Below are PBEsol results for 10 films with (010) faces. The calculations were run in SIESTA and give the work function and density of states near the Fermi level of each crystal. The crystal structures were relaxed beforehand with r2SCAN.

| crystal | crystal structure | film | work function (eV) | DOS within 0.2 eV of the Fermi level (states/eV per atom) |
|---|---|---|---|---|
| Ca3Au(010) | Pnma | 9.7 Å | 1.5 | 0.844 |
| Zr3Ru2MoSi3(010) | Amm2 | 5.9 Å | 3.7 | 0.893 |
| ZrHfCo4Si4(010) | C2/m | 3.7 Å | 4.5 | 0.946 |
| Cu2PdSn(010) | P2_1/m | 8.8 Å | 4.6 | 0.356 |
| YSc5N6(010) | Cmmm | 13.6 Å | 3.6 | 0.021 |
| PdPtSi2(010) | Pmn2_1 | 16.6 Å | 4.8 | 0.366 |
| NiPdSi2(010) | Pmn2_1 | 5.4 Å | 4.9 | 0.666 |
| ZrHfN2(010) | Pmmn | 6.8 Å | 2.1 | 0.317 |
| Sc6As2S(010) | C2/m | 7.4 Å | 2.5 | 1.177 |
| TaAsP(010) | C2/m | 10.0 Å | 4.5 | 0.271 |

The density of states near the Fermi level of Sc6As2S(010) is the highest in this set, at 1.177 states/eV per atom. At the other end, YSc5N6(010) has a density of states near the Fermi level of 0.021 states/eV per atom. No clear trend links the density of states near the Fermi level to the work function here.